**Table of minimum direct gaps for crystals of two elements**

The following table gives calculated values for 17 crystals of two elements: the minimum direct gaps, obtained with DD-RSH-CAM in VASP 6.6.1. The structures used here come from an earlier relaxation with r2SCAN+rVV10. Of the listed quantities, the mean atomic mass is the one that does not depend on the calculations, since the formula determines it.

| crystal | minimum direct gap (eV) | mean atomic mass (u) |
|---|---|---|
| SnSe (Pnma) | 1.2 | 98.8 |
| GeSe (Pnma) | 1.3 | 75.8 |
| GeS (Pnma) | 1.8 | 52.3 |
| Te2C (rutile) | 2.4 | 89.1 |
| HfS2 (CdI2 type) | 2.8 | 80.9 |
| SnS2 (CdI2 type) | 3.0 | 60.9 |
| SnO (Pmn2_1) | 3.0 | 67.4 |
| PbO (Pbcm) | 3.6 | 111.6 |
| Se2C (rutile) | 4.2 | 56.7 |
| CS2 (rutile) | 5.2 | 25.4 |
| BN (P-6m2) | 7.2 | 12.4 |
| BN (Fmm2) | 7.3 | 12.4 |
| BN (R3m) | 7.3 | 12.4 |
| BN (P6_3/mmc) | 7.3 | 12.4 |
| BN (wurtzite) | 11.2 | 12.4 |
| BN (zinc blende) | 11.9 | 12.4 |
| CO2 (rutile) | 12.7 | 14.7 |

The minimum direct gap ranges from 1.2 eV for SnSe to 12.7 eV for CO2. On the whole, the minimum direct gap and the mean atomic mass move in opposite directions: where the minimum direct gap is larger, the mean atomic mass is mostly lower. Compare PbO with GeS: the minimum direct gap is larger for PbO (3.6 eV) than for GeS (1.8 eV), while the mean atomic mass of PbO (111.6 u) is higher than that of GeS (52.3 u). This is an exception to the tendency. CO2 and BN (P-6m2) also go against the tendency. The minimum direct gap of CO2 is larger, 12.7 eV compared with 7.2 eV, but its mean atomic mass is higher, with 14.7 u against 12.4 u for BN (P-6m2). If we take only the 6 crystals that contain boron, the mean minimum direct gap is 8.7 eV. The crystals outside this group give a mean of 3.7 eV.